Computed density of states near the Fermi level and work function of films with (001) faces

For 14 films with (001) faces, the density of states near the Fermi level and work function given here come from r2SCAN calculations run in VASP 6.6.1. Structures used here come from an earlier relaxation with PBEsol.

| crystal | crystal structure | film | DOS within 0.2 eV of the Fermi level (states/eV per atom) | work function (eV) |
|---|---|---|---|---|
| AlPt(001) | P2_13 | 9.7 Å | 0.28 | 4.5 |
| Ti2CrN3(001) | Immm | 17.5 Å | 0.32 | 3.3 |
| AuSn4(001) | Ccce | 9.7 Å | 0.41 | 4.5 |
| NiS2(001) | Pa-3 | 5.5 Å | 0.43 | 5.1 |
| VC(001) | rock salt | 18.5 Å | 0.52 | 4.3 |
| Ti4VCN4(001) | Immm | 7.4 Å | 0.55 | 3.2 |
| AlCo(001) | P2_13 | 4.5 Å | 0.62 | 4.1 |
| HfSi(001) | – | 8 Å, Hf at the surface | 0.71 | 4.1 |
| CoPd(001) | C2/m | 17.5 Å | 0.81 | 4.5 |
| Co2NiCu2(001) | Immm | 6.2 Å | 0.96 | 4.3 |
| Ti2N(001) | rutile | 4.5 Å | 1.02 | 3.4 |
| TiNbCu2(001) | P2/m | 8.8 Å | 1.06 | 4.5 |
| Ru(001) | fcc | 16.9 Å | 1.23 | 4.9 |
| Hf2Au(001) | I4/mmm | 5.8 Å | 1.89 | 3.9 |

In this set, densities of states near the Fermi level and work functions vary without any clear connection. Averaged over the 3 crystals that contain nitrogen, the work function is 3.3 eV, compared with 4.4 eV for the rest.